Computed maximum gap near the Fermi level and maximum atomic spin moment of point defects in crystals that contain silicon

This table covers 7 point defects in crystals that contain silicon. For each crystal it gives maximum gap near the Fermi level and maximum atomic spin moment, as calculated with r2SCAN in GPAW. These calculations start from structures relaxed with PBE.

```
crystal,crystal structure,defect,max. gap near the Fermi level (eV),max. spin moment of an atom (μB)
SiC,zinc blende,"In-doped, cell of 54 atoms",1.39,0.05
SiGeS4,I-4,"Ga-doped, cell of 30 atoms",2.60,0.07
Si2GeO6,C2,"Bi-doped, cell of 36 atoms",3.31,0.14
Zn4SiSnO8,F-43m,"Zn vacancy, cell of 27 atoms",1.79,0.14
Si3Ge,R3m,"Ge vacancy, +1.5% biaxial strain in the (0001) plane, cell of 27 atoms",0.25,0.15
SiO2,Pna2_1,"Cu interstitial, cell of 25 atoms",1.34,0.24
SiGe2PbO8,C2,12.5% N,1.94,0.36
```

No clear link between the maximum atomic spin moment and the maximum gap near the Fermi level appears in these data. Of the crystals in the table, SiGe2PbO8 with 12.5% N has the largest maximum atomic spin moment, at 0.36 μB. The smallest maximum atomic spin moment belongs to In-doped SiC, at 0.05 μB. The mean maximum atomic spin moment is 0.22 μB for crystals that contain oxygen. There are 4 of them. The remaining crystals average 0.09 μB.